### Results for crystals of space group P6/mmm: maximum atomic spin moment and density of states near the Fermi level

We calculated the maximum atomic spin moment and density of states near the Fermi level of 9 crystals of space group P6/mmm with PBE, using CP2K 2026.2. The results are collected in the table. All structures come from a preceding relaxation carried out with PBEsol. The mean atomic mass is given by the formula of each crystal and was not computed.

```
crystal   max. spin moment of an atom (μB)  DOS within 0.2 eV of the Fermi level (states/eV per atom)  mean atomic mass (u)
LuCo3Ag2                             1.521                                                       0.81                  94.6
CrB2                                 1.408                                                       0.77                  24.5
AlCo                                 0.705                                                       1.12                  43.0
LaNi5                                0.334                                                       0.90                  72.1
YRu3Sn2                              0.000                                                       1.11                 104.9
YNi5                                 0.345                                                       0.97                  63.7
LaTiPb4                              0.000                                                       1.34                 169.3
YRu3Pb2                              0.000                                                       1.17                 134.4
FeGe                                 1.516                                                       0.71                  64.2
```

Averaged over the 3 crystals that contain yttrium, the maximum atomic spin moment is 0.115 μB. The remaining crystals give a mean of 0.914 μB. On the whole, a larger maximum atomic spin moment goes together with a lower density of states near the Fermi level in this table. Compare AlCo with LaNi5. The maximum atomic spin moment of AlCo is larger (0.705 μB against 0.334 μB), while its density of states near the Fermi level is higher (1.12 states/eV per atom against 0.90 states/eV per atom), contrary to the tendency.